Table of Fermi velocity and density of states near the Fermi level for crystals that contain mercury

The Fermi velocity and density of states near the Fermi level in this table rest on calculations with PBEsol+SOC in Elk and cover 6 crystals that contain mercury. A separate method, PBEsol, supplies the relaxed crystal structures used here.

| crystal | structure | mean Fermi velocity (×10⁵ m/s) | DOS within 0.2 eV of the Fermi level (states/eV per atom) |
|---|---|---|---|
| MgHgSb | half-Heusler | 6.8 | 0.640 |
| HgPt | P4/mmm | 10.1 | 0.269 |
| HgPd | P4/mmm | 10.0 | 0.261 |
| MnHg | P4/mmm | 3.6 | 0.889 |
| HgS | rock salt | 5.7 | 0.452 |
| NiHg | P4/mmm | 5.3 | 0.617 |

A higher Fermi velocity generally goes along with a lower density of states near the Fermi level in this table, although the trend is not strict. One exception involves MgHgSb and HgS. The Fermi velocity of MgHgSb (6.8 ×10⁵ m/s) exceeds that of HgS (5.7 ×10⁵ m/s), while its density of states near the Fermi level (0.640 states/eV per atom) is higher than that of HgS (0.452 states/eV per atom).